### Poisson's ratio, Debye temperature and Young's modulus in crystals of three elements

Here are 9 crystals of three elements, each with its Poisson's ratio, Debye temperature and Young's modulus as calculated by SevenNet-l3i5. The calculations were run in SevenNet.

| crystal | Poisson's ratio | elastic Debye temperature (K) | Young's modulus (GPa) |
|---|---|---|---|
| Zn3CdTe4 (P-43m) | 0.319 | 188.54 | 45.56 |
| MgZn2Se3 (I-4m2) | 0.344 | 230.27 | 47.43 |
| Co2Rh3Ru (C2/m) | 0.358 | 344.45 | 177.38 |
| Al4As3P (Pmm2) | 0.300 | 370.96 | 86.24 |
| TaNbC (P3m1) | 0.332 | 390.38 | 237.91 |
| SbAsO5 (C2/c) | 0.281 | 392.81 | 97.82 |
| MgSiP2 (I-42d) | 0.318 | 432.06 | 75.93 |
| NbW2C3 (Cm) | 0.264 | 545.61 | 426.82 |
| Cu3Si4O12 (Im-3) | 0.243 | 846.64 | 345.78 |

- There is a general tendency in the table for a higher Debye temperature to go along with a higher Young's modulus.
- The tendency does not hold everywhere. Compared with Co2Rh3Ru, MgSiP2 has a higher Debye temperature (432.06 K against 344.45 K) but a lower Young's modulus (75.93 GPa against 177.38 GPa).
- No crystal here exceeds NbW2C3 in Young's modulus, which reaches 426.82 GPa, and none falls below Zn3CdTe4, at 45.56 GPa.